The table lists the shear modulus, Debye temperature and mean nearest-neighbour distance of 18 crystals of space group Pm, calculated with MACE-MPA-0 in MACE. The mean atomic mass is not a calculated result but follows from the formula.

| crystal | mean atomic mass (u) | shear modulus (GPa) | elastic Debye temperature (K) | mean nearest-neighbour distance (Å) |
|---|---|---|---|---|
| HfSi3Ge2N8 | 37.15 | 57.10 | 489 | 1.7853 |
| HfSi2SnO8 | 40.11 | 122.15 | 661 | 1.8724 |
| TaNbN2 | 75.47 | 98.38 | 446 | 2.0684 |
| Ti2Ta2CN | 80.61 | 90.41 | 421 | 2.1250 |
| Mg2ZnCdS2O2 | 40.31 | 26.99 | 342 | 2.1344 |
| HfTa2NbV2C4 | 78.32 | 109.74 | 465 | 2.1393 |
| Fe6Ni2AsP3 | 51.69 | 57.58 | 409 | 2.2297 |
| Fe6Ni2As3P | 59.02 | 42.22 | 334 | 2.2992 |
| CoNi3SiGe3 | 60.12 | 65.68 | 411 | 2.3334 |
| Zn6TeSe3S2 | 68.41 | 25.00 | 264 | 2.4290 |
| CoPd2PtGe4 | 94.67 | 49.86 | 298 | 2.4494 |
| Ti3IrSi4 | 56.02 | 61.50 | 422 | 2.4580 |
| Cd2GeSnAsP3 | 73.00 | 14.45 | 199 | 2.4742 |
| Zr2HfNiSi4 | 66.50 | 54.22 | 372 | 2.4843 |
| HfNb3Si3Ge | 76.76 | 86.56 | 435 | 2.5360 |
| ZrPd3Si2Ge2 | 76.49 | 28.54 | 255 | 2.5469 |
| Cd8Te3Se2S3 | 96.01 | 13.94 | 175 | 2.6658 |
| TiSbTe2Se2 | 97.13 | 7.47 | 126 | 2.6771 |

Crystals with a higher shear modulus tend to have a higher Debye temperature, though not in every case. Ti2Ta2CN has a higher shear modulus than HfSi3Ge2N8 (90.41 GPa against 57.10 GPa). Its Debye temperature, at 421 K, is nevertheless lower than the 489 K of HfSi3Ge2N8. A mean shear modulus of 99.51 GPa holds for the 3 crystals that contain tantalum, and one of 47.55 GPa for the others. At 122.15 GPa, the shear modulus of HfSi2SnO8 is the highest in the table. That of TiSbTe2Se2, at 7.47 GPa, is the lowest.